# Iron-doped crystals, calculated substitution energy, gap between filled and empty levels and distance to the site's neighbours

Listed here are 13 iron-doped crystals with their substitution energy, gap between filled and empty levels and distance to the site's neighbours. I obtained every value from PBEsol calculations run in the unnamed code.

<table>
<tr><th>crystal</th><th>crystal structure</th><th>defect</th><th>substitution energy (eV)</th><th>gap between filled and empty levels (eV)</th><th>mean distance to neighbours (Å)</th></tr>
<tr><td>Co3IrSi4</td><td>R3</td><td>Fe-doped, cell of 32 atoms</td><td>0.0</td><td>0.00</td><td>2.53</td></tr>
<tr><td>Cu2ZnSnS4</td><td>I-42m</td><td>Fe-doped, cell of 32 atoms</td><td>1.0</td><td>0.00</td><td>2.24</td></tr>
<tr><td>Al2Ru</td><td>Fddd</td><td>Fe-doped, cell of 48 atoms</td><td>1.1</td><td>0.06</td><td>2.61</td></tr>
<tr><td>Zr2AuIrSn2</td><td>R3m</td><td>Fe-doped, cell of 24 atoms</td><td>1.7</td><td>0.00</td><td>2.65</td></tr>
<tr><td>SrSnO3</td><td>Imma</td><td>Fe-doped, cell of 30 atoms</td><td>2.2</td><td>0.00</td><td>1.95</td></tr>
<tr><td>GaN</td><td>wurtzite</td><td>Fe-doped, cell of 48 atoms</td><td>2.2</td><td>1.08</td><td>1.96</td></tr>
<tr><td>CrBO3</td><td>R-3c</td><td>Fe-doped, cell of 40 atoms</td><td>2.3</td><td>0.34</td><td>1.94</td></tr>
<tr><td>MgTe</td><td>wurtzite</td><td>Fe-doped, cell of 48 atoms</td><td>2.8</td><td>0.00</td><td>2.62</td></tr>
<tr><td>SiC</td><td>zinc blende</td><td>Fe-doped, cell of 54 atoms</td><td>3.4</td><td>0.04</td><td>1.88</td></tr>
<tr><td>LiTaO3</td><td>R3c</td><td>Fe-doped, cell of 40 atoms</td><td>4.2</td><td>0.00</td><td>2.14</td></tr>
<tr><td>SiO2</td><td>P3_221</td><td>Fe-doped, cell of 27 atoms</td><td>6.5</td><td>0.75</td><td>1.76</td></tr>
<tr><td>Ta2O5</td><td>Cmmm</td><td>Fe-doped, cell of 28 atoms</td><td>7.9</td><td>0.20</td><td>1.86</td></tr>
<tr><td>HfO2</td><td>P4_2/nmc</td><td>Fe-doped, cell of 48 atoms</td><td>8.1</td><td>0.90</td><td>1.80</td></tr>
</table>

With distance to the site's neighbours values of 1.96 Å and 1.94 Å, Fe-doped GaN and Fe-doped CrBO3 are almost equal in this respect, yet their gap between filled and empty levels differs clearly: 1.08 eV against 0.34 eV. On the whole, the gap between filled and empty levels falls as the distance to the site's neighbours rises, though not for every pair. Fe-doped Al2Ru goes against this. Its distance to the site's neighbours is larger than that of Fe-doped SrSnO3 (2.61 Å against 1.95 Å), yet its gap between filled and empty levels is larger (0.06 eV against 0.00 eV). The energies below are for neutral defects, taking the pure elements as the source and sink of the exchanged atoms.